With TM in VASP, the volume per atom, lattice parameter c and density of states near the Fermi level were calculated for 6 crystals of space group P-31m. The results are listed in the table.

| crystal | volume per atom (Å³) | c (Å) | DOS within 0.2 eV of the Fermi level (states/eV per atom) |
|---|---|---|---|
| W2C | 12.423 | 4.755 | 0.554 |
| Ta2C | 13.690 | 4.905 | 0.358 |
| SrPt2O6 | 14.144 | 5.304 | 1.060 |
| SrPd2O6 | 13.880 | 5.403 | 1.101 |
| W2Si | 17.463 | 5.458 | 0.405 |
| W2Ge | 18.256 | 6.178 | 0.515 |

When the crystals are compared, a larger volume per atom is usually matched by a larger lattice parameter c. Against this tendency, the lattice parameter c of SrPt2O6 (5.304 Å) is smaller than that of SrPd2O6 (5.403 Å), although SrPt2O6 has a larger volume per atom (14.144 Å³ against 13.880 Å³).